Calculated mean nearest-neighbour distance and formation energy of crystals that contain oxygen

Below we give the mean nearest-neighbour distance and formation energy for 13 crystals that contain oxygen, as calculated with SevenNet-0 in SevenNet. We obtain the mean atomic mass from the chemical formula, not from the calculations.

```json
[
  {"crystal": "Zr3TiO8", "structure": "Amm2", "mean nearest-neighbour distance (Å)": 2.022, "mean atomic mass (u)": 37.5, "formation energy (eV/atom)": -3.214},
  {"crystal": "Ba3SrNb2O9", "structure": "P-3m1", "mean nearest-neighbour distance (Å)": 2.197, "mean atomic mass (u)": 55.3, "formation energy (eV/atom)": -2.881},
  {"crystal": "Ga2O3", "structure": "C2/m", "mean nearest-neighbour distance (Å)": 1.886, "mean atomic mass (u)": 37.5, "formation energy (eV/atom)": -1.885},
  {"crystal": "InCuO2", "structure": "Pna2_1", "mean nearest-neighbour distance (Å)": 1.906, "mean atomic mass (u)": 52.6, "formation energy (eV/atom)": -0.948},
  {"crystal": "LuInO3", "structure": "Pnma", "mean nearest-neighbour distance (Å)": 2.149, "mean atomic mass (u)": 67.6, "formation energy (eV/atom)": -2.581},
  {"crystal": "Zr2HfNbO8", "structure": "P-4m2", "mean nearest-neighbour distance (Å)": 2.074, "mean atomic mass (u)": 48.5, "formation energy (eV/atom)": -3.122},
  {"crystal": "InCu2BO4", "structure": "I-4", "mean nearest-neighbour distance (Å)": 1.732, "mean atomic mass (u)": 39.6, "formation energy (eV/atom)": -1.242},
  {"crystal": "Ba2NbSnO6", "structure": "Fm-3m", "mean nearest-neighbour distance (Å)": 2.255, "mean atomic mass (u)": 58.2, "formation energy (eV/atom)": -2.503},
  {"crystal": "CaAs2H4O8", "structure": "P-1", "mean nearest-neighbour distance (Å)": 1.365, "mean atomic mass (u)": 21.5, "formation energy (eV/atom)": -1.488},
  {"crystal": "SnPbO3", "structure": "I4/mcm", "mean nearest-neighbour distance (Å)": 2.201, "mean atomic mass (u)": 74.8, "formation energy (eV/atom)": -1.429},
  {"crystal": "MgZn2CuO4", "structure": "P-42m", "mean nearest-neighbour distance (Å)": 1.992, "mean atomic mass (u)": 35.3, "formation energy (eV/atom)": -1.463},
  {"crystal": "ScAlGa4In2O12", "structure": "P1", "mean nearest-neighbour distance (Å)": 1.906, "mean atomic mass (u)": 38.6, "formation energy (eV/atom)": -2.160},
  {"crystal": "ZnSnO2", "structure": "I4_1/amd", "mean nearest-neighbour distance (Å)": 2.083, "mean atomic mass (u)": 54.0, "formation energy (eV/atom)": -1.002}
]
```

The mean atomic mass and the mean nearest-neighbour distance follow a common trend: where the mean atomic mass is higher, the mean nearest-neighbour distance is usually larger too. The trend does not hold for InCu2BO4 and MgZn2CuO4. Although the mean atomic mass of InCu2BO4 is higher (39.6 u against 35.3 u), its mean nearest-neighbour distance is smaller (1.732 Å against 1.992 Å). We find a further counterexample in InCuO2 and Zr3TiO8. With 52.6 u, InCuO2 has the higher mean atomic mass, while Zr3TiO8 reaches 37.5 u. The mean nearest-neighbour distance of InCuO2, however, is smaller, at 1.906 Å compared with 2.022 Å for Zr3TiO8. Ba2NbSnO6 has the largest mean nearest-neighbour distance in the table (2.255 Å), and CaAs2H4O8 has the smallest mean nearest-neighbour distance (1.365 Å).